## Formation energy, volume per atom and density of crystals that contain tin

Below are the formation energy, volume per atom and density of 7 crystals that contain tin. They come from PBEsol calculations in Quantum ESPRESSO. Unlike the other columns, the mean atomic mass needs no calculation. The formula gives it.

| crystal | structure | formation energy (eV/atom) | volume per atom (Å³) | density (g/cm³) | mean atomic mass (u) |
|---|---|---|---|---|---|
| SiGeSn2O8 | Cmm2 | -1.9439 | 10.3 | 6.25 | 39 |
| CdCo2SnO6 | R3 | -1.2065 | 10.5 | 7.07 | 44 |
| MgCdGeSnO6 | R3 | -1.8380 | 11.4 | 6.19 | 42 |
| BaSrTiSnO6 | Pmmm | -2.7660 | 13.0 | 6.25 | 49 |
| Sc2Sn2O7 | C2/m | -2.4530 | 14.3 | 4.62 | 40 |
| Fe2SiSn | P-6m2 | -0.1158 | 14.9 | 7.23 | 65 |
| MgSnAs2 | R3m | -0.2153 | 27.6 | 4.41 | 73 |

In most cases, a higher mean atomic mass goes with a larger volume per atom. CdCo2SnO6 and Sc2Sn2O7 go against this trend. The mean atomic mass of CdCo2SnO6 is higher (44 u against 40 u). Yet its volume per atom is smaller: 10.5 Å³ against 14.3 Å³. The largest volume per atom in the table belongs to MgSnAs2 (27.6 Å³). The smallest volume per atom belongs to SiGeSn2O8 (10.3 Å³).